All the values in the table below come from calculations, not measurements: r2SCAN in VASP was used to work out the maximum gap near the Fermi level, outward shift of the neighbours and maximum atomic spin moment of 9 point defects in crystals that contain chlorine.

| crystal | crystal structure | defect | max. gap near the Fermi level (eV) | mean outward shift of neighbours (Å) | max. spin moment of an atom (μB) |
|---|---|---|---|---|---|
| BaClF | P4/nmm | Ba vacancy, cell of 23 atoms | 6.495 | 0.224 | 0.3 |
| KCl | rock salt | Cl vacancy, cell of 31 atoms | 4.509 | 0.017 | 0.0 |
| BaCl2 | Pnma | Cl vacancy (3-fold site), cell of 23 atoms | 4.318 | 0.010 | 0.0 |
| KNa4Cl5 | R-3m | Cl vacancy (site 1 of 3), cell of 29 atoms | 4.141 | −0.005 | 0.0 |
| LaCl3 | P6_3/m | La vacancy, cell of 23 atoms | 3.995 | 0.068 | 0.3 |
| AlCuCl4 | P-42c | Cu vacancy, cell of 23 atoms | 3.987 | 0.043 | 0.3 |
| Li6BrClO2 | P4/mmm | Br vacancy, cell of 39 atoms | 2.426 | −0.037 | 0.0 |
| K2PdCl4 | P4/mmm | Cl vacancy, cell of 27 atoms | 1.899 | 0.106 | 0.7 |
| RbNiCl3 | P6_3/mmc | Ni vacancy, cell of 29 atoms | 1.438 | 0.167 | 1.5 |

There is a tendency here: the larger the outward shift of the neighbours, the larger the maximum atomic spin moment. It does not hold for every pair. Compare the Ba vacancy in BaClF with the Cl vacancy in K2PdCl4. Although the Ba vacancy in BaClF has the larger outward shift of the neighbours of the two (0.224 Å and 0.106 Å), its maximum atomic spin moment of 0.3 μB is smaller than the 0.7 μB of the Cl vacancy in K2PdCl4.